**Table of birefringence and refractive index: crystals of three elements**

Below are 6 crystals of three elements. Their birefringence and refractive index come from LDA calculations run in Quantum ESPRESSO. The column for mean atomic mass is taken from the formula alone.

| crystal | birefringence, extraordinary less ordinary index | mean atomic mass (u) | long-wavelength refractive index |
|---|---|---|---|
| AlBN2 (P-4m2) | 0.01 | 16.5 | 2.185 |
| CsBiF6 (R-3) | 0.00 | 57.0 | 1.607 |
| RbTaO3 (cubic perovskite) | 0.00 | 62.9 | 2.397 |
| Ba3CdF8 (Pm-3m) | 0.00 | 56.4 | 1.606 |
| CaClF (half-Heusler) | 0.00 | 31.5 | 1.696 |
| Mg2ZnO3 (P-3m1) | −0.02 | 27.0 | 1.923 |

No crystal here has a refractive index above that of RbTaO3, which is 2.397, and none has one below that of Ba3CdF8, which is 1.606. Sorted by refractive index, the crystals show no clear pattern in their birefringences. The mean refractive index is 1.636 for the 3 crystals that contain fluorine and 2.168 for those that do not.